The table lists the Poisson's ratio, shear modulus, electronic permittivity and effective electron mass of 7 crystals that contain lead, which I calculated with PBE in the unnamed code.

```
crystal           structure  Poisson's ratio  shear modulus (GPa)  electronic relative permittivity  electron mass (mₑ)
SrPbCl4                R-3m             0.35                12.07                               3.7                 0.8
ZnPbSeS                 R3m             0.34                14.76                               8.8                 0.3
Pb2BrClF2              P4mm             0.31                14.08                               4.8                 0.5
Ca3PbF8              P4/mmm             0.31                32.28                               2.5                 1.4
Si4GePbN8                Pm             0.30                72.20                               5.6                 0.5
PbZrO3     cubic perovskite             0.29                77.54                               6.8                 0.3
HfPbO3     cubic perovskite             0.28                84.63                               6.6                 0.3
```

- The highest Poisson's ratio I found is that of SrPbCl4 (0.35). The lowest Poisson's ratio is that of HfPbO3 (0.28).
- In general, where the shear modulus is higher, the Poisson's ratio tends to be lower.
- An exception to this tendency: ZnPbSeS has a shear modulus of 14.76 GPa, above the 14.08 GPa of Pb2BrClF2, but its Poisson's ratio (0.34) is higher than that of Pb2BrClF2 (0.31).